## Computed values of lattice parameter a and density for crystals with the rock-salt structure

The table lists the lattice parameter a and density of 16 crystals with the rock-salt structure, as calculated with rSCAN in GPAW. Unlike the other columns, the mean atomic mass is not calculated but taken from the formula.

```
crystal	mean atomic mass (u)	a (Å)	density (g/cm³)
CsCl	84.2	6.9978	3.26
LaBi	173.9	6.6689	7.79
NaI	74.9	6.4663	3.68
ScBi	127.0	6.0153	7.75
SnS	75.4	5.8076	5.11
CdSe	95.7	5.6795	6.94
KH	20.1	5.6061	1.51
YS	60.5	5.5185	4.78
ZnSe	72.2	5.3110	6.40
KF	29.0	5.2925	2.61
CuSe	71.3	5.1095	7.10
NaH	12.0	4.7944	1.45
CdO	64.2	4.7014	8.21
GeC	42.3	4.3279	6.94
CuO	39.8	4.2000	7.13
LiF	13.0	4.0150	2.66
```

The lattice parameter a broadly follows the mean atomic mass: where the mean atomic mass is higher, the lattice parameter a is mostly larger too. An exception is found in CdO and KH: although the mean atomic mass of CdO is higher (64.2 u against 20.1 u), its lattice parameter a is smaller than that of KH (4.7014 Å against 5.6061 Å). Among these crystals, the lattice parameter a of CsCl is the largest, at 6.9978 Å. That of LiF is the smallest, at 4.0150 Å.